Calculated values of the effective electron mass and band gap for 10 crystals that contain caesium are summarized below. The calculations used r2SCAN+rVV10 as implemented in VASP 6.6.1.

```
crystal     structure  electron mass (mₑ)  band gap (eV)
CsReO4       I4_1/amd               2.253          4.562
Cs2CaH2Cl2     P4/mmm               1.189          4.223
Cs2S3          Cmc2_1               0.647          1.657
CsKLaAgCl6      F-43m               0.607          3.846
Cs2TeCl6        Fm-3m               0.595          2.773
Cs2SeCl6        Fm-3m               0.593          2.710
Cs2GeCl6        Fm-3m               0.592          2.535
CsKAgSbCl6      F-43m               0.362          1.513
Cs2PtI6         Fm-3m               0.345          0.561
Cs2PtC2         P-3m1               0.321          1.308
```

The effective electron mass and the band gap broadly rise together: a larger effective electron mass usually goes with a larger band gap. Cs2S3 runs against this trend. Its effective electron mass is larger than that of Cs2TeCl6 (0.647 mₑ against 0.595 mₑ), yet its band gap is smaller (1.657 eV against 2.773 eV). Among these crystals, CsReO4 has the largest effective electron mass, 2.253 mₑ, and Cs2PtC2 the smallest, 0.321 mₑ.